The table lists the degree of spin polarisation near the Fermi level and net spin moment per atom of 16 crystals that contain platinum. All values were calculated with r2SCAN in VASP 6.6.1. The crystal structures were relaxed beforehand with a different method, PBEsol.

\begin{tabular}{lrr}
\hline
crystal & degree of spin polarisation (\%) & net moment per atom (μB) \\
\hline
Al4CoNiPt2 (I4mm) & 6 & 0.119 \\
Co8Pt (I4/mmm) & 68 & 1.667 \\
Co2PdPt3Si3 (Amm2) & 50 & 0.275 \\
Fe3NiPt (P4mm) & 60 & 1.951 \\
MnNi2Pd2Pt3 (Cmmm) & 34 & 0.800 \\
Co3Ni3PtW (P-4m2) & 46 & 0.507 \\
MnFeNiPt (P3m1) & 32 & 1.815 \\
Ni3PdPt4 (P4mm) & 42 & 0.523 \\
Co2NiPt (Cmmm) & 62 & 1.227 \\
CoNiPt (I4mm) & 62 & 0.990 \\
Mn2CoNi4Pt (Pmm2) & 31 & 1.505 \\
MnFeNi5Pt (Pmmm) & 38 & 1.333 \\
CoNiCu3Pt (P4mm) & 44 & 0.366 \\
Fe2CoNi3Pt2 (Pmmm) & 28 & 1.405 \\
Co2Ni2PdPt3 (P4mm) & 66 & 0.895 \\
Fe3Pd3Pt2 (P-4m2) & 55 & 1.398 \\
\hline
\end{tabular}

The degree of spin polarisation near the Fermi level varies without a clear pattern as the net spin moment per atom changes.